The table below lists the maximum gap near the Fermi level and outward shift of the neighbours of 11 point defects in crystals that contain tellurium, calculated with LDA in SIESTA.

```
crystal      crystal structure                                                                 defect  max. gap near the Fermi level (eV)  mean outward shift of neighbours (Å)
BiSbTe3                   R-3m                                           Bi vacancy, cell of 29 atoms                                 0.3                                 0.010
Mo2TeSeS2                 P3m1                      Te-on-Mo antisite (next to 6 S), cell of 24 atoms                                 0.3                                 0.157
Ge2SnTe2Se                P3m1                             Ge vacancy (3-fold site), cell of 23 atoms                                 0.4                                -0.060
MgZnCdTe3                 P3m1                                           Cd vacancy, cell of 23 atoms                                 1.1                                -0.331
MoTeSe                   P-6m2                     Te-on-Mo antisite (next to 6 Se), cell of 24 atoms                                 0.3                                 0.158
Mg3Cd3Te2S4                 Pm                             Te vacancy (site 1 of 2), cell of 47 atoms                                 1.3                                -0.449
Cd5Te2SeS2                 R3m                              S vacancy (site 2 of 2), cell of 29 atoms                                 0.4                                -0.207
AsPTe3                       –                                     P vacancy, sheet, cell of 29 atoms                                 0.5                                 0.014
MgTe                      Imm2  Te vacancy, +0.5% biaxial strain in the (110) plane, cell of 31 atoms                                 1.9                                -0.414
Cd2HgTe3                 I-4m2                                           Hg vacancy, cell of 29 atoms                                 0.5                                -0.396
MgHgTe2                    R3m            Hg-on-Te antisite (next to 1 Hg and 3 Mg), cell of 28 atoms                                 0.6                                -0.161
```

In general, a larger maximum gap near the Fermi level goes with a smaller outward shift of the neighbours in this table, though not in every case. For the P vacancy in AsPTe3 and the Ge vacancy in Ge2SnTe2Se, the tendency is reversed. Although the P vacancy in AsPTe3 has the larger maximum gap near the Fermi level (0.5 eV against 0.4 eV), its outward shift of the neighbours of 0.014 Å is larger than that of the Ge vacancy in Ge2SnTe2Se, -0.060 Å. Taking only the 4 crystals that contain cadmium, the mean outward shift of the neighbours comes to -0.346 Å. The remaining crystals give -0.042 Å.